Band gap, mean nearest-neighbour distance, density and maximum atomic spin moment of crystals that contain thallium

Calculated band gap, mean nearest-neighbour distance, density and maximum atomic spin moment are given for 9 crystals that contain thallium. The calculations were done with PBEsol in GPAW.

```
crystal	band gap (eV)	mean nearest-neighbour distance (Å)	density (g/cm³)	max. spin moment of an atom (μB)
MnTl4SnF12 (R-3m)	2.16	2.14	6.53	2.667
Rb2CrTlF6 (Fm-3m)	2.12	2.23	4.97	2.704
VInTl2F6 (Fm-3m)	0.00	2.24	6.50	1.787
MnTlF3 (cubic perovskite)	0.72	2.29	6.92	4.455
TiTlSeO (Pmm2)	0.00	2.31	6.51	0.149
TlFeCo2 (Heusler)	0.00	2.58	11.87	2.804
Tl2OsBr3Cl3 (Fmm2)	0.00	2.62	6.54	1.246
Tl3Co (P4_2/mnm)	0.00	2.66	12.54	0.886
Tl2NiSnTe4 (I-42m)	0.00	2.73	8.09	0.293
```

The mean nearest-neighbour distance ranges from 2.14 Å for MnTl4SnF12 to 2.73 Å for Tl2NiSnTe4. Crystals with a larger band gap mostly have a smaller mean nearest-neighbour distance. This is a tendency, not a strict rule. Against this tendency, the mean nearest-neighbour distance of MnTlF3 (2.29 Å) is larger than that of VInTl2F6 (2.24 Å), although MnTlF3 has a larger band gap (0.72 eV against 0.00 eV).